Band gaps, calculated for crystals with the cubic perovskite structure that contain oxygen

Using PBE in CP2K, the band gaps were calculated for 12 crystals with the cubic perovskite structure that contain oxygen, and the results are tabulated below. Before the calculations, the structures were relaxed using PBEsol. The mean atomic mass is not a calculated result but follows from the formula.

| crystal | band gap (eV) | mean atomic mass (u) |
|---|---|---|
| CaTaO3 | 0.00 | 54 |
| SrFeO3 | 0.00 | 38 |
| LaAlO3 | 3.34 | 43 |
| LiNbO3 | 1.68 | 30 |
| BaZrO3 | 3.14 | 55 |
| PbZrO3 | 2.37 | 69 |
| NbPbO3 | 0.00 | 70 |
| LaCrO3 | 0.39 | 48 |
| GaBiO3 | 1.42 | 65 |
| SrRuO3 | 0.00 | 47 |
| SrSnO3 | 1.24 | 51 |
| LaScO3 | 2.68 | 46 |

Sorting by mean atomic mass does not bring the band gap into any clear order. With mean atomic mass values of 69 u and 70 u, PbZrO3 and NbPbO3 are nearly matched, while their band gap values of 2.37 eV and 0.00 eV are not. The 3 crystals that contain strontium have a mean band gap of 0.41 eV, against 1.67 eV for the others.